For 9 crystals of space group Cm that contain oxygen, the formation energy and band gap were calculated with PBE using GPAW. The results are tabulated below. Mean atomic masses were taken from the formulas, not from the calculations.

```
crystal,formation energy (eV/atom),band gap (eV),mean atomic mass (u)
MgCu5O6,-0.727,0.000,37
Tl6SbPO6,-0.945,0.438,105
MnSnSbAsO8,-1.258,0.000,42
ZnSn2PbO6,-1.428,1.988,61
MgCoO2,-1.618,0.553,29
BaSr2CdFe2O6,-1.819,0.000,53
Mg2In2CdSiO8,-1.982,1.430,39
HfSi2SnO8,-2.432,2.813,40
ScInO3,-2.464,2.271,42
```

In most cases, a crystal with a higher formation energy showed a smaller band gap. Tl6SbPO6 and BaSr2CdFe2O6 were one exception. Although Tl6SbPO6 had the higher formation energy (-0.945 eV/atom, against -1.819 eV/atom for BaSr2CdFe2O6), its band gap of 0.438 eV was larger than the 0.000 eV of BaSr2CdFe2O6.